### Computed lattice parameter c and lattice parameter b across crystals of space group Ama2 that contain tellurium

This section collects lattice parameter c and lattice parameter b for 7 crystals of space group Ama2 that contain tellurium. The values are results of r2SCAN calculations carried out with GPAW.

| crystal | c (Å) | b (Å) |
|---|---|---|
| Cu2HgSnTe4 | 12.501 | 8.8263 |
| CdCu2GeTe4 | 12.251 | 8.6780 |
| CdCu2SnTe4 | 12.464 | 8.8138 |
| CdCu2SiTe4 | 12.140 | 8.6188 |
| ZnCu2GeTe4 | 11.962 | 8.5127 |
| CdCu2SnTeSe3 | 11.719 | 8.4287 |
| In2CdTe4 | 12.578 | 8.9680 |

When the rows are arranged by lattice parameter b, the lattice parameter c column is arranged in the same order as well, without a single exception.